FLEUR MaX-R8.1 was used with PBEsol to calculate band gaps. The calculations cover 13 crystals that contain arsenic. The table below gives the results. The calculations start from structures that had already been relaxed with PBE. Unlike the other values, the mean atomic mass requires no calculation. The formula determines it.

| crystal | mean atomic mass (u) | band gap (eV) |
|---|---|---|
| Al2AsP (P3m1) | 39.96 | 1.6 |
| Al2GaAsP2 (P3m1) | 43.43 | 1.4 |
| Al4AsP3 (P-43m) | 34.47 | 1.2 |
| LiGaAsCl (I2_12_12_1) | 46.76 | 1.1 |
| AlInAsP (P3m1) | 61.92 | 0.6 |
| GaAlAs2 (P3m1) | 61.64 | 0.5 |
| RuAs2 (Pnnm) | 83.64 | 0.4 |
| Na2AuAs (Cmcm) | 79.47 | 0.3 |
| In5As4P (I-4m2) | 90.48 | 0.0 |
| TiAs (P6_3/mmc) | 61.39 | 0.0 |
| Ni2SbAs (P-6m2) | 78.52 | 0.0 |
| InAs (wurtzite) | 94.87 | 0.0 |
| TaNbMo2As4 (Pm) | 95.68 | 0.0 |

The data show an inverse tendency. A larger band gap generally comes with a lower mean atomic mass. RuAs2 and TiAs are an example of an exception. Although the band gap of RuAs2 is larger, at 0.4 eV against 0.0 eV, its mean atomic mass is higher, at 83.64 u against 61.39 u. Of the crystals in the table, 5 contain aluminium. Their mean band gap is 1.1 eV. For the rest the mean is 0.2 eV.

Measured band gaps are usually larger than those calculated with PBEsol.